### Calculated transverse speed of sound and formation energy for crystals that contain lanthanum

This table covers 9 crystals that contain lanthanum. Their transverse speed of sound and formation energy come from PET-OMat-S calculations run in UPET 0.3.1.

| crystal | structure | transverse speed of sound (km/s) | formation energy (eV/atom) |
|---|---|---|---|
| La5As4P | Immm | 2.521 | -1.564 |
| CsLaSn2S6 | P4/mmm | 2.265 | -0.853 |
| LaPtSb | half-Heusler | 1.813 | -1.161 |
| LaPtBi | half-Heusler | 1.803 | -1.024 |
| SrLaBi | I4/mmm | 1.745 | -0.741 |
| La2GaIn | P4/mmm | 1.720 | -0.538 |
| LiLaPbP2 | Pmmm | 1.715 | -0.718 |
| SrLaNi2S6 | Fm-3m | 1.588 | -0.911 |
| LaZnAuBi2 | P3m1 | 1.381 | -0.430 |

At -0.430 eV/atom, the formation energy of LaZnAuBi2 is the highest in the set, and at -1.564 eV/atom, that of La5As4P is the lowest. In most pairs, the crystal with the higher formation energy has the lower transverse speed of sound. The tendency fails for CsLaSn2S6 and LaPtBi. Although CsLaSn2S6 has the higher formation energy, -0.853 eV/atom against -1.024 eV/atom, its transverse speed of sound of 2.265 km/s is higher than the 1.803 km/s of LaPtBi. The comparison of SrLaBi with SrLaNi2S6 gives one more exception. Although SrLaBi has the higher formation energy (-0.741 eV/atom against -0.911 eV/atom), its transverse speed of sound is higher than that of SrLaNi2S6 (1.745 km/s against 1.588 km/s).